Below are 11 crystals that contain selenium. For each one the table gives the density, mean nearest-neighbour distance, elastic constant C13 and elastic constant C12, as calculated with Stillinger-Weber in LAMMPS 22 Jul 2025.

```json
[
  {"crystal": "Hg5TeSe4", "structure": "I-4m2", "density (g/cm³)": 8.23, "mean nearest-neighbour distance (Å)": 2.654, "C13 (GPa)": 40.8, "C12 (GPa)": 33},
  {"crystal": "Cd6TeSe3S2", "structure": "P31m", "density (g/cm³)": 5.52, "mean nearest-neighbour distance (Å)": 2.588, "C13 (GPa)": 29.6, "C12 (GPa)": 34},
  {"crystal": "Cd6Se5S", "structure": "P3m1", "density (g/cm³)": 5.61, "mean nearest-neighbour distance (Å)": 2.593, "C13 (GPa)": 29.8, "C12 (GPa)": 34},
  {"crystal": "Cd6SeS5", "structure": "P3m1", "density (g/cm³)": 5.00, "mean nearest-neighbour distance (Å)": 2.531, "C13 (GPa)": 30.1, "C12 (GPa)": 35},
  {"crystal": "Hg5Te3Se2", "structure": "R3m", "density (g/cm³)": 8.16, "mean nearest-neighbour distance (Å)": 2.698, "C13 (GPa)": 32.7, "C12 (GPa)": 35},
  {"crystal": "ZnCd5Se4S2", "structure": "R3", "density (g/cm³)": 5.40, "mean nearest-neighbour distance (Å)": 2.498, "C13 (GPa)": 33.5, "C12 (GPa)": 36},
  {"crystal": "Zn4CdSe4S", "structure": "R3m", "density (g/cm³)": 5.18, "mean nearest-neighbour distance (Å)": 2.442, "C13 (GPa)": 43.6, "C12 (GPa)": 46},
  {"crystal": "Zn3Hg2Se4S", "structure": "R3m", "density (g/cm³)": 6.47, "mean nearest-neighbour distance (Å)": 2.459, "C13 (GPa)": 42.7, "C12 (GPa)": 49},
  {"crystal": "Zn2Hg3Se2S3", "structure": "R3m", "density (g/cm³)": 6.76, "mean nearest-neighbour distance (Å)": 2.450, "C13 (GPa)": 48.7, "C12 (GPa)": 52},
  {"crystal": "Zn7Se5S2", "structure": "R3m", "density (g/cm³)": 4.96, "mean nearest-neighbour distance (Å)": 2.409, "C13 (GPa)": 51.7, "C12 (GPa)": 54},
  {"crystal": "Zn6SeS5", "structure": "P-4m2", "density (g/cm³)": 4.30, "mean nearest-neighbour distance (Å)": 2.356, "C13 (GPa)": 66.4, "C12 (GPa)": 58}
]
```

Of all entries, Zn6SeS5 has the highest elastic constant C13 at 66.4 GPa, and Cd6TeSe3S2 has the lowest elastic constant C13 at 29.6 GPa. Crystals with a higher elastic constant C13 tend to have a higher elastic constant C12 as well, though there are exceptions. Exceptions exist. For Hg5TeSe4, the elastic constant C13 is 40.8 GPa and the elastic constant C12 33 GPa, for Cd6SeS5 they are 30.1 GPa and 35 GPa, so the elastic constant C13 of Hg5TeSe4 is higher while its elastic constant C12 is lower. Splitting the table, the 6 entries that contain zinc come out at a mean elastic constant C13 of 47.8 GPa, compared with 32.6 GPa for the remainder.